# Results for point defects in crystals that contain indium: change in volume per atom and distance to the site's neighbours

What follows is a table of 9 point defects in crystals that contain indium together with their change in volume per atom and distance to the site's neighbours, each value calculated with PBE in VASP.

| crystal | crystal structure | defect | change in volume (%) | mean distance to neighbours (Å) |
|---|---|---|---|---|
| InN | wurtzite | 12.5% Sn | 0.8 | 2.1365 |
| Ga2In3AsP4 | R3m | Si-doped, cell of 30 atoms | 0.1 | 2.4952 |
| Al2GaInSb4 | Cm | Sn-doped, cell of 32 atoms | 2.5 | 2.8918 |
| MgIn3 | Cu3Au type | Zn-doped, cell of 32 atoms | -0.2 | 3.2655 |
| GaIn2AsP2 | P3m1 | Ge-doped, cell of 24 atoms | 0.2 | 2.5428 |
| Al3InAs4 | R3m | 6.25% Sn | 1.4 | 2.7016 |
| In3BAs4 | Pm | 16.7% Fe | -5.4 | 2.4832 |
| InTl | R-3m | 6.25% Cd | -0.2 | 3.4187 |
| AlInAsP | Pmm2 | 12.5% S | -0.2 | 2.5674 |

The values for change in volume per atom and distance to the site's neighbours appear unrelated in this table.